Crystals that contain bismuth: calculated mean nearest-neighbour distance and formation energy

The table lists mean nearest-neighbour distance and formation energy for 11 crystals that contain bismuth, all calculated at the PBE level with GPAW.

```
crystal             mean nearest-neighbour distance (Å)  formation energy (eV/atom)
GaBBi2 (P3m1)                                      2.50                      0.5377
Cd2BiAsS6 (P-31m)                                  2.53                     -0.2081
Al3In3Bi3AsP2 (Cm)                                 2.55                     -0.1247
PtBiTe (P2_13)                                     2.78                     -0.3402
PdBi (NiAs type)                                   2.88                     -0.3107
Ca2ZnBi2 (Ibam)                                    2.96                     -0.6353
InBi (zinc blende)                                 2.96                     -0.0077
NaBiTe2 (P3m1)                                     2.97                     -0.4055
Mg2Bi (P-6m2)                                      3.13                     -0.0089
BiSb (rock salt)                                   3.19                      0.0420
In2Bi (P6/mmm)                                     3.24                      0.0663
```

Within this set, the mean nearest-neighbour distance cannot be read off from the formation energy. At 3.24 Å, the mean nearest-neighbour distance of In2Bi is the largest in the set, while GaBBi2 sits at the bottom with 2.50 Å.